### Sheets that contain chromium: calculated net spin moment per atom and band gap

The table below lists the net spin moment per atom and band gap of 10 sheets that contain chromium. All values were calculated with PBE in VASP.

| crystal | net moment per atom (μB) | band gap (eV) |
|---|---|---|
| CrAlBr6 | 0.375 | 1.74 |
| CrSeS | 0.714 | 0.00 |
| CrRe2MoO12 | 0.061 | 0.00 |
| CrBrO | 1.000 | 0.55 |
| CrFeBr6 | 0.264 | 0.54 |
| Cr2I5Cl | 0.750 | 1.23 |
| CrI3 | 0.750 | 1.30 |
| TiCrS3 | 0.584 | 0.00 |
| CrTe2 | 0.797 | 0.00 |
| CrCoS2Br2 | 0.503 | 0.00 |

- For these crystals, the band gap was not a useful guide to the net spin moment per atom, as the two showed no clear relation.
- Among the crystals in the table, 3 contain sulfur. Their mean band gap was 0.00 eV, while that of the others was 0.77 eV.
- Although the band gap of CrBrO, 0.55 eV, was close to that of CrFeBr6, 0.54 eV, their net spin moment per atom differed markedly, at 1.000 μB and 0.264 μB.